# Results for crystals of four elements: formation energy, density and mean nearest-neighbour distance

This table holds formation energy, density and mean nearest-neighbour distance of 8 crystals of four elements, each computed with SevenNet-l3i5 using SevenNet 0.13.0.

| crystal | structure | formation energy (eV/atom) | density (g/cm³) | mean nearest-neighbour distance (Å) |
|---|---|---|---|---|
| SrIr2PbO6 | Pmn2_1 | -1.1643 | 10.036 | 2.1307 |
| Ni6Sn2BiSb | Pmm2 | -0.0984 | 9.381 | 2.5092 |
| ZrHfPb2O6 | Pmm2 | -2.4944 | 8.718 | 2.1495 |
| BaRu2PbO6 | P4/mmm | -1.3031 | 8.178 | 2.1704 |
| Ca2Au3Sb3O8 | R32 | -1.0020 | 7.966 | 2.2153 |
| ZrHf2GeO8 | Pm | -2.9015 | 7.683 | 1.9759 |
| CaMg2HgO4 | R3m | -2.0490 | 6.085 | 2.2466 |
| Al5GaSb5As | Pm | -0.2040 | 4.219 | 2.6341 |

As a rule, though not without exceptions, a crystal with a higher formation energy also has a larger mean nearest-neighbour distance. Not every pair follows this. For SrIr2PbO6 the formation energy is -1.1643 eV/atom, for CaMg2HgO4 it is -2.0490 eV/atom, yet the mean nearest-neighbour distance of SrIr2PbO6, at 2.1307 Å, is smaller than the 2.2466 Å of CaMg2HgO4.

The formation energy is highest for Ni6Sn2BiSb and lowest for ZrHf2GeO8, at -0.0984 eV/atom and -2.9015 eV/atom. Averaged over the 3 crystals that contain antimony, the formation energy is -0.4348 eV/atom, against -1.9825 eV/atom for the remaining ones.